## Crystals of space group P-3m1 that contain germanium: mean nearest-neighbour distance and density

The table gives calculated mean nearest-neighbour distance and density for 13 crystals of space group P-3m1 that contain germanium. The calculations were done in SevenNet at the SevenNet-0 level. Unlike the other columns, the mean atomic mass is taken from the formula and not from the calculations.

```
crystal,mean atomic mass (u),mean nearest-neighbour distance (Å),density (g/cm³)
Hf2GeN4,69,1.931,8.5
Co2NiGe6,68,2.432,7.3
CoNi2Ge6,68,2.451,7.2
La2NbCrGe6,86,2.671,7.1
Ba2ReGeO6,63,2.184,7.0
Ba2GeTe3,122,3.325,5.4
GeSn,96,2.642,5.3
NaLiGe4O6,35,2.104,4.4
SiGe,50,2.413,3.8
Si2Ge,43,2.380,3.3
K2Si2Ge2O7,30,1.884,3.2
SiGeO4,27,1.656,2.4
TiGeO4,31,1.765,2.2
```

Crystals with a higher density mostly also have a higher mean atomic mass. One case that goes against this is Co2NiGe6 compared with Ba2GeTe3. With a density of 7.3 g/cm³ against 5.4 g/cm³, Co2NiGe6 has the higher density, but its mean atomic mass of 68 u is lower than the 122 u of Ba2GeTe3. The lower density of Ba2GeTe3 comes from the extra space its atoms need. Its volume per atom is 37.61 Å³, while that of Co2NiGe6 is 15.40 Å³. This outweighs the heavier atoms of Ba2GeTe3. CoNi2Ge6 compared with GeSn does not follow the tendency either. With 7.2 g/cm³ against 5.3 g/cm³, CoNi2Ge6 has the higher density, yet CoNi2Ge6 has a mean atomic mass of 68 u, which is lower than the 96 u we got for GeSn. GeSn is less dense than CoNi2Ge6 because its volume per atom of 30.10 Å³ is larger than the 15.59 Å³ of CoNi2Ge6. The bigger volume more than cancels out the heavier atoms.